Below are the defect formation energy, gap between filled and empty levels and maximum shift of a host atom of 10 point defects in crystals that contain molybdenum, all computed with PBE+D3(BJ) using VASP 6.6.1.

```
crystal     crystal structure                                            defect  defect formation energy (eV)  gap between filled and empty levels (eV)  max. shift of a host atom (Å)
WMo3S8                   Pmm2  W-on-Mo antisite (site 1 of 3), cell of 24 atoms                          0.19                                      0.80                           0.01
WMo3Se2S6               P-6m2  W-on-Mo antisite (site 1 of 2), cell of 36 atoms                          0.16                                      0.79                           0.01
MoTeS                   P-3m1        Te vacancy (site 1 of 2), cell of 35 atoms                          2.03                                      0.00                           0.10
WMoTeS3                  P3m1        Te vacancy (site 2 of 2), cell of 35 atoms                          1.61                                      0.00                           0.10
Mo2TeSe3                 P3m1                      Te vacancy, cell of 23 atoms                          2.31                                      0.19                           0.10
WMo2Se3S3                  Cm                 Cu interstitial, cell of 28 atoms                          1.70                                      0.00                           0.11
MoSe2                P6_3/mmc                 Mo interstitial, cell of 25 atoms                          4.97                                      0.00                           1.03
Mo4TeSe4S3                 Cm        Se vacancy (site 4 of 4), cell of 23 atoms                          3.12                                      0.09                           0.05
Mo4Se7S                    Cm        Mo vacancy (site 4 of 4), cell of 23 atoms                          5.03                                      0.00                           0.50
W3MoSe3S5                  Cm         S vacancy (site 3 of 5), cell of 23 atoms                          3.44                                      0.58                           0.07
```

In most cases, a crystal with a larger maximum shift of a host atom has a smaller gap between filled and empty levels. The Te vacancy in Mo2TeSe3 goes against this: its maximum shift of a host atom is larger than that of the Se vacancy in Mo4TeSe4S3 (0.10 Å against 0.05 Å), yet its gap between filled and empty levels is larger (0.19 eV against 0.09 eV). Averaged over the 5 crystals that contain tungsten, the gap between filled and empty levels is 0.43 eV. For the others it is 0.06 eV. All defects are neutral. Their energies refer to atoms exchanged with the pure elements.